### Calculated maximum atomic spin moment and maximum gap near the Fermi level of point defects in crystals that contain magnesium

The table below lists the maximum atomic spin moment and maximum gap near the Fermi level of 9 point defects in crystals that contain magnesium, calculated with LDA in GPAW. The crystal structures were relaxed beforehand with PBEsol.

| crystal | crystal structure | defect | max. spin moment of an atom (μB) | max. gap near the Fermi level (eV) |
|---|---|---|---|---|
| RbMgH3 | cubic perovskite | H vacancy, cell of 39 atoms | 0.03 | 1.71 |
| MgSiN2 | I-42d | 25% Al | 0.08 | 3.33 |
| Mg3ZnSn2O8 | R-3m | Al-doped, cell of 28 atoms | 0.09 | 1.55 |
| MgZn2O3 | I-4m2 | Zn vacancy, cell of 29 atoms | 0.18 | 1.69 |
| Mg4HfN4 | P-43m | C-doped, cell of 36 atoms | 0.19 | 1.70 |
| Mg3CdS4 | R3m | Cd vacancy, −1.5% biaxial strain in the (111) plane, cell of 31 atoms | 0.21 | 2.38 |
| Mg4TeSe3 | P-43m | Bi-doped, cell of 32 atoms | 0.21 | 0.86 |
| MgZnO2 | P4/mmm | Cu-doped, −1.5% biaxial strain in the (001) plane, cell of 32 atoms | 0.54 | 0.63 |
| Mg3Zn3Se4S2 | P-4m2 | 8.33% Fe | 3.09 | 0.83 |

Crystals with a larger maximum gap near the Fermi level generally have a smaller maximum atomic spin moment. Compared with Al-doped Mg3ZnSn2O8, the Cd vacancy in Mg3CdS4 has a larger maximum gap near the Fermi level (2.38 eV versus 1.55 eV) but a larger maximum atomic spin moment (0.21 μB versus 0.09 μB), contrary to the general pattern. At 3.09 μB, Mg3Zn3Se4S2 with 8.33% Fe has the largest maximum atomic spin moment in the table, and the H vacancy in RbMgH3, at 0.03 μB, has the smallest. Separating the 4 crystals that contain zinc from the rest gives mean maximum atomic spin moment values of 0.97 μB and 0.14 μB respectively.